Maximum gap near the Fermi level and defect formation energy of point defects in crystals that contain gallium

Calculations with PBEsol in VASP were carried out for 18 point defects in crystals that contain gallium, and the resulting maximum gap near the Fermi level and defect formation energy are tabulated below.

| crystal | crystal structure | defect | max. gap near the Fermi level (eV) | defect formation energy (eV) |
|---|---|---|---|---|
| GaSe | – | Se vacancy, sheet, cell of 31 atoms | 1.435 | 2.21 |
| AlGa2AsP2 | Cm | Al interstitial, cell of 37 atoms | 0.644 | 3.44 |
| AlGa2P3 | Imm2 | P-on-Al antisite, cell of 30 atoms | 0.863 | 3.05 |
| GaAs | wurtzite | O interstitial, cell of 37 atoms | 0.489 | -0.99 |
| GaInO3 | Cm | Ga-on-In antisite (6-fold site), cell of 30 atoms | 1.242 | -0.76 |
| GaN | wurtzite | Cu interstitial, cell of 37 atoms | 1.416 | 5.65 |
| Al4GaAs5 | Imm2 | Al interstitial, cell of 31 atoms | 0.508 | 3.05 |
| AlGa4As5 | I-4 | As vacancy (next to 4 Ga), cell of 29 atoms | 0.330 | 3.46 |
| Ga3Sb2As | Imm2 | As-on-Ga antisite (next to 2 As and 2 Sb), cell of 30 atoms | 0.274 | 1.42 |
| GaAlP2 | P-4m2 | P vacancy, cell of 31 atoms | 0.882 | 3.78 |
| ScAlGa2N4 | P-42m | Al-on-Sc antisite, cell of 32 atoms | 2.542 | 0.00 |
| Al2Ga2InN5 | Cm | Al vacancy (site 2 of 2), cell of 29 atoms | 1.078 | 9.23 |
| GaIn3P4 | Cm | In vacancy (site 2 of 3), cell of 31 atoms | 0.587 | 4.05 |
| Al4GaSbAs4 | R3m | Ga-on-Al antisite (site 3 of 4), cell of 40 atoms | 0.410 | 0.26 |
| AlGaIn2P4 | I-4 | In-on-Al antisite, cell of 32 atoms | 1.342 | 0.88 |
| AlGa2As3 | Imm2 | Al vacancy, cell of 29 atoms | 0.686 | 3.53 |
| Ga3In4As7 | C2 | As vacancy (next to 2 Ga and 2 In), cell of 27 atoms | 0.389 | 2.56 |
| Zn2AlGa3O8 | R-3m | O vacancy (next to 3 Ga and 1 Zn), cell of 27 atoms | 1.451 | 4.94 |

A maximum gap near the Fermi level of 2.542 eV is calculated for the Al-on-Sc antisite in ScAlGa2N4, the largest value in the table. The smallest, 0.274 eV, belongs to the As-on-Ga antisite in Ga3Sb2As. No systematic connection between the maximum gap near the Fermi level and the defect formation energy can be made out from the values listed. The 3 crystals that contain nitrogen have a mean maximum gap near the Fermi level of 1.679 eV, the others one of 0.769 eV.